Calculated substitution energy and distance to the site's neighbours for point defects in crystals that contain carbon

The substitution energy and distance to the site's neighbours shown here for 8 point defects in crystals that contain carbon come from PET-MAD-S 1.6 calculations run in UPET 0.3.1.

```json
[
  {"crystal": "HfTiC2", "crystal structure": "R-3m", "defect": "Zr-doped, cell of 28 atoms", "substitution energy (eV)": 0.22, "mean distance to neighbours (Å)": 2.287},
  {"crystal": "TiMoCN", "crystal structure": "P3m1", "defect": "B-doped, cell of 32 atoms", "substitution energy (eV)": 0.70, "mean distance to neighbours (Å)": 2.236},
  {"crystal": "Ti2C", "crystal structure": "R-3m", "defect": "N-doped, cell of 36 atoms", "substitution energy (eV)": -2.08, "mean distance to neighbours (Å)": 2.095},
  {"crystal": "Si7C", "crystal structure": "P-43m", "defect": "Li-doped, cell of 32 atoms", "substitution energy (eV)": 0.76, "mean distance to neighbours (Å)": 1.988},
  {"crystal": "Hf5NbC6", "crystal structure": "P-3m1", "defect": "W-doped, cell of 48 atoms", "substitution energy (eV)": 1.56, "mean distance to neighbours (Å)": 2.232},
  {"crystal": "TiSiC2", "crystal structure": "P6_3mc", "defect": "Sb-doped, cell of 32 atoms", "substitution energy (eV)": 2.43, "mean distance to neighbours (Å)": 2.112},
  {"crystal": "V2AlC", "crystal structure": "P6_3/mmc", "defect": "N-doped, cell of 32 atoms", "substitution energy (eV)": -1.26, "mean distance to neighbours (Å)": 2.003},
  {"crystal": "Y2C2IBr", "crystal structure": "–", "defect": "Cl-doped, sheet, cell of 24 atoms", "substitution energy (eV)": -0.42, "mean distance to neighbours (Å)": 2.816}
]
```

For this set of crystals, distance to the site's neighbours and substitution energy vary without any clear connection. The defects are neutral, and their energies are for atoms exchanged with the pure elements.